# Defect formation energy, maximum gap near the Fermi level and outward shift of the neighbours of arsenic vacancies from calculation

This table holds calculated values, not measured ones: the defect formation energy, maximum gap near the Fermi level and outward shift of the neighbours of 7 arsenic vacancies, obtained with r2SCAN in VASP.

```
crystal    crystal structure                                      defect  defect formation energy (eV)  max. gap near the Fermi level (eV)  mean outward shift of neighbours (Å)
BAsO4                    I-4                As vacancy, cell of 29 atoms                         9.434                                 3.0                                -0.297
BAs              zinc blende                As vacancy, cell of 31 atoms                         5.914                                 0.5                                 0.129
B2AsP                  P-4m2                As vacancy, cell of 31 atoms                         5.409                                 0.4                                 0.077
AlAs                wurtzite                As vacancy, cell of 35 atoms                         4.514                                 1.0                                -0.217
GaAlAs2                   Cm  As vacancy (site 4 of 4), cell of 31 atoms                         4.431                                 1.0                                -0.255
Al2GaAs3                  Cm  As vacancy (site 3 of 6), cell of 35 atoms                         4.167                                 0.8                                -0.206
Al5InAs5P                 Cm  As vacancy (site 1 of 5), cell of 35 atoms                         3.938                                 0.8                                -0.204
```

A larger maximum gap near the Fermi level usually goes with a smaller outward shift of the neighbours here. Compare the As vacancy in BAs with the As vacancy in B2AsP. Although the As vacancy in BAs has the larger maximum gap near the Fermi level, 0.5 eV against 0.4 eV, its outward shift of the neighbours of 0.129 Å is larger than that of the As vacancy in B2AsP, 0.077 Å. Of the crystals in the table, 3 contain boron. Their mean outward shift of the neighbours is -0.030 Å, while the others average -0.221 Å. The defect energies assume that atoms are exchanged with the pure elements, and the defects carry no charge.